# Calculated density of states near the Fermi level and Fermi velocity of crystals with the zinc-blende structure

Using VASP, the density of states near the Fermi level and Fermi velocity of 7 crystals with the zinc-blende structure were calculated with r2SCAN. The results are set out in the table below. The crystal structures had been relaxed beforehand with another method, PBEsol. The mean atomic mass is not a result of the calculations. It follows directly from the chemical formula.

| crystal | mean atomic mass (u) | DOS within 0.2 eV of the Fermi level (states/eV per atom) | mean Fermi velocity (×10⁵ m/s) |
|---|---|---|---|
| MoN | 55 | 1.008 | 4.0 |
| NbP | 62 | 0.993 | 3.3 |
| NiAs | 67 | 0.753 | 7.0 |
| FeN | 35 | 0.538 | 4.1 |
| NiGe | 66 | 0.504 | 8.2 |
| MnSi | 42 | 0.470 | 5.8 |
| IrSi | 110 | 0.353 | 8.8 |

No crystal in the table exceeds MoN in density of states near the Fermi level, which reaches 1.008 states/eV per atom there, and none falls below IrSi, at 0.353 states/eV per atom. By and large, the density of states near the Fermi level falls as the Fermi velocity rises in this table, so that a higher Fermi velocity usually means a lower density of states near the Fermi level. Compare MoN with NbP. The Fermi velocity of MoN is 4.0 ×10⁵ m/s, that of NbP 3.3 ×10⁵ m/s, and yet the density of states near the Fermi level of MoN (1.008 states/eV per atom) is higher than that of NbP (0.993 states/eV per atom).